Table of computed defect formation energy and outward shift of the neighbours for point defects in crystals that contain titanium

For 9 point defects in crystals that contain titanium, the table reports the defect formation energy and outward shift of the neighbours. All entries come from PET-OMat-S calculations that we run in UPET 0.3.1.

```
crystal    crystal structure                                                      defect  defect formation energy (eV)  mean outward shift of neighbours (Å)
Sc3TiN4                Pm-3m                         Sc-on-Ti antisite, cell of 32 atoms                         −0.67                                 0.063
TiMo3CN3                P3m1                  Mo vacancy (site 2 of 3), cell of 31 atoms                          3.84                                 0.076
HfTiSi3Ge                 C2                         Hf-on-Ge antisite, cell of 36 atoms                          0.84                                 0.055
TiNbAl6                 C2/m  Al vacancy (next to 8 Al, 1 Nb and 3 Ti), cell of 23 atoms                          2.27                                −0.033
Ti2NbAl9                C2/m                         Nb-on-Ti antisite, cell of 36 atoms                         −0.09                                 0.014
TiNiSi2               P4/mmm                                Si vacancy, cell of 31 atoms                          0.70                                −0.029
Ti4Si3Ge                Fmmm                  Ti vacancy (site 2 of 2), cell of 31 atoms                          1.59                                −0.022
TiTaAl2                 Pmmm                         Al-on-Ta antisite, cell of 32 atoms                         −0.09                                −0.012
ZrHfTiN3                P3m1                                Hf vacancy, cell of 23 atoms                          2.84                                 0.097
```

The entries do not reveal a consistent dependence of the outward shift of the neighbours on the defect formation energy. The Hf vacancy in ZrHfTiN3 has the largest outward shift of the neighbours in the table (0.097 Å), and the Al vacancy in TiNbAl6 has the smallest outward shift of the neighbours (−0.033 Å). The 3 crystals that contain nitrogen have a mean outward shift of the neighbours of 0.079 Å, and the remaining ones a mean outward shift of the neighbours of −0.005 Å. Defect energies refer to neutral defects, with atoms exchanged with the pure elements.